### Exercise: formation energy, volume per atom and net spin moment per atom for a set of crystals that contain gallium

The formation energy, volume per atom and net spin moment per atom of 14 crystals that contain gallium appear in the table that follows. They come from calculations with PBE+U, carried out in VASP 6.6.1. The mean atomic mass is simply worked out from the formula, and so stands apart from the calculated values.

| crystal | structure | mean atomic mass (u) | formation energy (eV/atom) | volume per atom (Å³) | net moment per atom (μB) |
|---|---|---|---|---|---|
| Li3VGa3O8 | C2/m | 27.26 | −2.303 | 9.93 | 0.07 |
| NaCrGa4O8 | Pmna | 34.42 | −2.232 | 10.80 | 0.21 |
| MnGa3Fe2O9 | Cmcm | 34.65 | −1.926 | 10.89 | 0.00 |
| GaInNi2O5 | P6_3/mmc | 42.44 | −1.454 | 11.92 | 0.00 |
| Ca3GaFeO6 | R-3c | 31.07 | −2.695 | 12.09 | 0.00 |
| YGa4Fe3O12 | C2 | 36.37 | −2.111 | 12.54 | 0.25 |
| GaInFe2O5 | C2/c | 41.80 | −1.826 | 12.66 | 0.89 |
| GaCoF5 | Cmcm | 31.95 | −2.637 | 12.96 | 0.00 |
| K2Mn3GaO8 | C2/m | 31.48 | −1.835 | 13.02 | 0.71 |
| Mn2Ga2Sb2O9 | Pbam | 42.46 | −2.005 | 13.99 | 0.00 |
| EuGa2Co3 | P6/mmm | 78.03 | −0.173 | 15.65 | 0.82 |
| EuMn6Ga2Sn4 | P6/mmm | 84.30 | −0.069 | 17.46 | 0.60 |
| GdAl4Ga | P6_322 | 55.82 | −0.254 | 18.97 | 0.00 |
| LiEu2Ga7 | P-4m2 | 79.89 | −0.437 | 21.20 | 0.00 |

As a general tendency, where the formation energy is higher, the mean atomic mass is higher too. Compare K2Mn3GaO8 with YGa4Fe3O12. The formation energy of K2Mn3GaO8 is higher (−1.835 eV/atom against −2.111 eV/atom), while its mean atomic mass is lower (31.48 u against 36.37 u). Of the crystals listed, 3 contain europium. Their mean formation energy is −0.226 eV/atom, against −1.934 eV/atom for the others.